### Calculated Young's modulus, Debye temperature and volume per atom of crystals that contain arsenic

For 8 crystals that contain arsenic, the table gives the Young's modulus, Debye temperature and volume per atom as calculated with PET-OMat-S in UPET 0.3.1.

| crystal | structure | Young's modulus (GPa) | elastic Debye temperature (K) | volume per atom (Å³) |
|---|---|---|---|---|
| Sc4AsP3 | Pm-3m | 142.67 | 482 | 19.3 |
| B3BiSbAs | P3m1 | 178.48 | 417 | 17.8 |
| Co2SbAsSe2 | P2_1 | 180.95 | 396 | 17.2 |
| MnAs4 | P-1 | 146.02 | 380 | 18.4 |
| Al4Sb2AsP | P1 | 86.08 | 345 | 25.9 |
| AlGa2In3As6 | P1 | 75.17 | 270 | 26.5 |
| Ga3In2Sb3As2 | Cm | 64.24 | 234 | 29.8 |
| Cd2Ge2Bi2AsP | C2 | 43.60 | 175 | 30.0 |

For volume per atom, the values run between 17.2 Å³ for Co2SbAsSe2 and 30.0 Å³ for Cd2Ge2Bi2AsP. Sorting the crystals by volume per atom gives exactly the reverse of the order by Young's modulus.